**Table of defect formation energy, outward shift of the neighbours and maximum shift of a host atom for lead vacancies**

For 6 lead vacancies, we calculated the defect formation energy, outward shift of the neighbours and maximum shift of a host atom with PET-OMAD-S, running UPET. Here is what came out.

```
crystal	crystal structure	defect	defect formation energy (eV)	mean outward shift of neighbours (Å)	max. shift of a host atom (Å)
LiPb	CsCl type	Pb vacancy, cell of 31 atoms	0.7	-0.2	0.16
Li2InPb	P4/mmm	Pb vacancy, cell of 31 atoms	0.8	-0.1	0.11
PdPb2	I4/mcm	Pb vacancy, cell of 23 atoms	0.9	0.0	0.27
Sn2Pb3S5	C2/m	Pb vacancy (site 2 of 2), cell of 29 atoms	1.1	0.1	0.13
Pb2SeS	R-3m	Pb vacancy, cell of 27 atoms	1.8	0.1	0.17
TiSnPb2O6	P4mm	Pb vacancy, cell of 39 atoms	3.9	0.1	0.16
```

Where the defect formation energy is higher, the outward shift of the neighbours is usually larger too.

The defect energies are for neutral defects, with atoms exchanged with the pure elements.